### Computed Poisson's ratio, elastic constant C33 and elastic constant C12 of crystals that contain copper

The values below were calculated, not measured. They cover Poisson's ratio, elastic constant C33 and elastic constant C12 for 10 crystals that contain copper and were obtained with MACE-MPA-0 in MACE.

```
crystal	structure	Poisson's ratio	C33 (GPa)	C12 (GPa)
In5Cu6Ag	P3m1	0.460	86.2	57.7
CdCu7O8	P3m1	0.442	157.3	123.2
Zn2CuO3	P6_3mc	0.396	176.5	118.4
CuPdSn2	P-3m1	0.375	142.9	79.9
AlCuO2	R3m	0.366	116.3	109.7
CuPbTe2	P4/mmm	0.338	71.9	45.1
NiCu3Pt2	P-3m1	0.327	270.1	138.1
NiCu2Ru	R3m	0.319	297.8	134.2
Ti3Al2Cu2	I4mm	0.298	192.8	87.7
CuRu5	P-6m2	0.276	458.9	175.3
```

On the whole, a higher elastic constant C33 went with a lower Poisson's ratio in this table. The comparison of CdCu7O8 with CuPbTe2 ran the other way. With 157.3 GPa against 71.9 GPa, CdCu7O8 had the higher elastic constant C33, yet its Poisson's ratio of 0.442 was higher than the 0.338 of CuPbTe2. Averaged over the 3 crystals that contain oxygen, the Poisson's ratio was 0.401. For the rest it was 0.342.